Calculated maximum zone-centre phonon frequency without LO shift and band gap of crystals of space group C2 that contain oxygen

This table holds calculated values of the maximum zone-centre phonon frequency without LO shift and band gap for 12 crystals of space group C2 that contain oxygen. All calculations used PBEsol and were run in VASP 6.6.1.

| crystal | max. phonon at Γ, no LO shift (cm⁻¹) | band gap (eV) |
|---|---|---|
| Si3CO8 | 1174.7 | 5.84 |
| MgZn5O6 | 549.7 | 1.00 |
| SiO2 | 1180.7 | 5.73 |
| B3SbO6 | 1460.6 | 3.86 |
| ZrSi2O6 | 1065.0 | 5.18 |
| CO2 | 1291.1 | 7.49 |
| K2GeSnO4 | 689.7 | 2.45 |
| Zr2HfO6 | 938.7 | 4.65 |
| Zr2SnO6 | 918.2 | 3.81 |
| TiC2O6 | 1160.7 | 3.28 |
| Li2TaNbO6 | 761.4 | 3.76 |
| ZrTi2O6 | 956.3 | 3.74 |

The maximum zone-centre phonon frequency without LO shift ranges from 549.7 cm⁻¹ for MgZn5O6 to 1460.6 cm⁻¹ for B3SbO6. In most cases, the crystal with the larger band gap also has the higher maximum zone-centre phonon frequency without LO shift.

Against the tendency, the maximum zone-centre phonon frequency without LO shift of Si3CO8 is lower than that of B3SbO6 (1174.7 cm⁻¹ against 1460.6 cm⁻¹), even though Si3CO8 has the larger band gap (5.84 eV against 3.86 eV). If we take only the 3 crystals that contain carbon, the mean maximum zone-centre phonon frequency without LO shift is 1208.8 cm⁻¹, compared with 946.7 cm⁻¹ for the remaining ones.

Measured band gaps are usually larger than those calculated with PBEsol.